### Crystals of space group P4/mmm: Fermi velocity and net spin moment per atom

Listed: 8 crystals of space group P4/mmm, with their Fermi velocity and net spin moment per atom from r2SCAN calculations in the unnamed code. Structural relaxation was done separately, with PBE.

```
crystal  mean Fermi velocity (×10⁵ m/s)  net moment per atom (μB)
Fe2NiRu                             2.5                       2.1
Mn2ZnPd                             6.5                       2.1
FePt                                5.5                       1.8
FeNi                                5.0                       1.8
CoPt                                4.5                       1.2
FeHgPt2                             4.7                       1.0
MnAl2Ag                             6.0                       0.7
MnAl2Co                             5.0                       0.6
```

For the 4 crystals that contain iron, the net spin moment per atom averages 1.7 μB. For the remaining crystals it averages 1.1 μB. There is no clear relation between the Fermi velocity and the net spin moment per atom of these crystals.